## Computed mean nearest-neighbour distance and density of crystals of three elements

For 14 crystals of three elements, the mean nearest-neighbour distance and density listed in the table are results of calculations carried out with UPET 0.3.1 at the PET-OMat-S level. The column of mean atomic masses derives from the formulas and not from the calculations.

| crystal | mean atomic mass (u) | mean nearest-neighbour distance (Å) | density (g/cm³) |
|---|---|---|---|
| Sc3HfIr8 (R3m) | 154 | 2.7561 | 15.2 |
| Fe2CoPt (Immm) | 91 | 2.4766 | 11.9 |
| AgRhRu2 (P3m1) | 103 | 2.6537 | 11.6 |
| Ga2AuBi3 (P6/mmm) | 161 | 2.9797 | 10.1 |
| Fe7NiN2 (P4/mmm) | 48 | 2.0484 | 7.3 |
| Al4PdIr (P4/mmm) | 68 | 2.5651 | 6.4 |
| CeRu4P12 (Im-3) | 54 | 2.3757 | 5.8 |
| SnTeO5 (Amm2) | 47 | 1.9237 | 5.3 |
| Cu3BiS4 (P-43m) | 66 | 2.3426 | 5.3 |
| Si3SnO8 (P2/m) | 28 | 1.8293 | 5.0 |
| Cd4TeS3 (Amm2) | 84 | 2.6098 | 4.9 |
| Rb6BiAs (P4/mmm) | 100 | 3.8259 | 3.8 |
| MgTi2O5 (Cmcm) | 25 | 1.9018 | 3.6 |
| B3PN2 (Imm2) | 15 | 1.6470 | 3.3 |

On the whole, the mean atomic mass and the mean nearest-neighbour distance rise together: where the mean atomic mass is higher, the mean nearest-neighbour distance is usually larger too. One departure from the trend concerns Sc3HfIr8 and Rb6BiAs. Although the mean atomic mass of Sc3HfIr8 is higher, at 154 u compared with 100 u, its mean nearest-neighbour distance is smaller, 2.7561 Å against 3.8259 Å. The largest mean nearest-neighbour distance in the set belongs to Rb6BiAs (3.8259 Å), and the smallest to B3PN2 (1.6470 Å).